## Crystals of space group P222_1: density, band gap and volume per atom

This data set lists the density, band gap and volume per atom of 12 crystals of space group P222_1. All values were calculated with PBEsol in VASP 6.6.1.

| crystal | density (g/cm³) | band gap (eV) | volume per atom (Å³) |
|---|---|---|---|
| Li2ScInS4 | 2.798 | 2.642 | 22.393 |
| BPC2 | 3.328 | 0.599 | 8.208 |
| AlC2N | 3.348 | 0.478 | 8.061 |
| ZrHfSiO6 | 3.513 | 4.721 | 20.681 |
| CaMgPb2P4 | 4.423 | 0.548 | 28.287 |
| Al2AgAuS4 | 4.924 | 1.209 | 20.530 |
| GaInAsP | 5.035 | 0.331 | 23.949 |
| InBAsP | 5.128 | 0.000 | 18.742 |
| AlGaCu2Se4 | 5.227 | 0.496 | 21.431 |
| In2AgAuS4 | 5.802 | 0.000 | 23.707 |
| CdHgSeS | 6.556 | 0.000 | 26.850 |
| CdHgAs4 | 6.791 | 0.000 | 24.968 |

Sorting the table by density shows that the band gap is mostly smaller where the density is higher, though not in every case. One counter-example is Al2AgAuS4, whose density of 4.924 g/cm³ is higher than the 3.348 g/cm³ of AlC2N. Even so, its band gap is larger, at 1.209 eV compared with 0.478 eV. ZrHfSiO6 is a further exception: its density of 3.513 g/cm³ is higher than the 3.328 g/cm³ of BPC2, yet its band gap of 4.721 eV is larger than that of BPC2 (0.599 eV).